Computed band gap and mean nearest-neighbour distance for films that contain oxygen

The table below lists the band gap and mean nearest-neighbour distance of 11 films that contain oxygen, calculated with PBEsol in SIESTA 5.4.2.

| crystal | crystal structure | film | band gap (eV) | mean nearest-neighbour distance (Å) |
|---|---|---|---|---|
| VGeO4(010) | Cmmm | 6.4 Å | 0.0 | 1.8268 |
| TiNbO4(100) | Cmmm | 13.2 Å | 0.0 | 1.9125 |
| Li2CuO2(010) | Immm | 5.5 Å | 0.0 | 1.9183 |
| WO2(100) | rutile | 5.0 Å | 0.0 | 1.9403 |
| LiTiO2(110) | P4/mmm | 4.2 Å | 0.0 | 1.9753 |
| SnO2(100) | Pbcn | 9.6 Å | 0.9 | 2.0425 |
| Bi2O3(010) | P2_1/c | 16.2 Å | 1.8 | 2.1954 |
| Ta2O5(001) | C2/m | 10.3 Å | 1.9 | 1.9003 |
| LiAlO2(11-20) | R-3m | 8.4 Å | 3.5 | 1.8948 |
| ZrHfO4(100) | I-4m2 | 8.1 Å | 3.8 | 1.9899 |
| CsClO4(001) | F-43m | 16.2 Å | 5.3 | 1.7778 |

Of all entries, Bi2O3(010) shows the largest mean nearest-neighbour distance and CsClO4(001) the smallest, with values of 2.1954 Å and 1.7778 Å. No clear trend connects the mean nearest-neighbour distance with the band gap among these crystals. Although the mean nearest-neighbour distance of LiTiO2(110) (1.9753 Å) is close to that of ZrHfO4(100) (1.9899 Å), their band gap differs clearly: 0.0 eV against 3.8 eV.